## Computed electron affinity, minimum direct gap and ionisation energy of films with (110) faces that contain sulfur

In this experiment 9 films with (110) faces that contain sulfur were calculated with PBE in Quantum ESPRESSO, and their electron affinity, minimum direct gap and ionisation energy are set out below. Structural relaxation preceded these calculations and was done with PBEsol.

| crystal | crystal structure | film | electron affinity (eV) | minimum direct gap (eV) | ionisation energy (eV) |
|---|---|---|---|---|---|
| Zr3Sn3Te2S10(110) | – | 8 Å, Te at the surface | 5.3 | 0.31 | 5.6 |
| CaYAsS(110) | P4/mmm | 11.4 Å | 3.6 | 0.32 | 3.9 |
| TiSnS4(110) | – | 8 Å, S at the surface | 5.5 | 0.62 | 6.1 |
| Cd5Te2S3(110) | – | 10 Å, Te at the surface | 4.0 | 0.93 | 4.9 |
| ZrSnS4(110) | – | 8 Å, S at the surface | 5.2 | 0.96 | 6.2 |
| PbS(110) | rock salt | 12.5 Å | 3.4 | 1.07 | 4.4 |
| PbSnS2(110) | P4/mmm | 5.8 Å | 2.8 | 1.39 | 4.2 |
| CdS(110) | – | 10 Å, S at the surface | 4.3 | 1.60 | 5.9 |
| ZnS(110) | zinc blende | 15.2 Å | 3.6 | 2.39 | 6.0 |

On the whole, the electron affinity is larger where the ionisation energy is higher. A departure from this is found for ZnS(110) and Zr3Sn3Te2S10(110). Although the ionisation energy of ZnS(110) is higher (6.0 eV versus 5.6 eV), its electron affinity is smaller (3.6 eV versus 5.3 eV). TiSnS4(110) shows the largest electron affinity in the table (5.5 eV), PbSnS2(110) the smallest (2.8 eV). Dividing the table by whether the crystals contain tin gives a mean electron affinity of 4.7 eV for the 4 that do and 3.8 eV for those that do not.